# Crystals of space group P2/m: density, volume per atom and density of states near the Fermi level

The 13 crystals of space group P2/m in the table below were treated with PBEsol in VASP, and their calculated density, volume per atom and density of states near the Fermi level are listed.

\begin{tabular}{lrrr}
\hline
crystal & density (g/cm³) & volume per atom (Å³) & DOS within 0.2 eV of the Fermi level (states/eV per atom) \\
\hline
SrHfZn4Sb4 & 7.3 & 23.101 & 0.4 \\
Ni2Pt & 14.3 & 12.110 & 1.6 \\
FeNi2Pt & 12.8 & 11.978 & 1.1 \\
MgReS4 & 5.4 & 17.364 & 0.5 \\
Ti4Si3Ge & 5.0 & 14.549 & 0.5 \\
TiNiTe4 & 7.1 & 24.137 & 0.7 \\
Zr4Si3Ge & 6.0 & 17.921 & 0.4 \\
Co5Ni & 9.4 & 10.374 & 1.1 \\
La4Te3O3 & 6.6 & 24.909 & 0.2 \\
InCuAu2Sn4 & 9.5 & 22.865 & 0.4 \\
FeCo5 & 9.2 & 10.515 & 1.0 \\
SrCaN & 3.0 & 25.956 & 0.3 \\
HfTaNb2N4 & 11.7 & 10.699 & 0.4 \\
\hline
\end{tabular}

Crystals with a higher density of states near the Fermi level generally have a smaller volume per atom. The comparison of TiNiTe4 with HfTaNb2N4 runs counter to this trend. Although TiNiTe4 has the higher density of states near the Fermi level of the two (0.7 states/eV per atom against 0.4 states/eV per atom), its volume per atom is larger (24.137 Å³ against 10.699 Å³). Another departure from the tendency concerns Ni2Pt and FeCo5, with density of states near the Fermi level values of 1.6 states/eV per atom and 1.0 states/eV per atom and volume per atom values of 12.110 Å³ and 10.515 Å³, respectively, so that the higher density of states near the Fermi level is here accompanied by the larger volume per atom. Of the crystals considered, SrCaN has the largest volume per atom, at 25.956 Å³, whereas Co5Ni, at 10.374 Å³, has the smallest.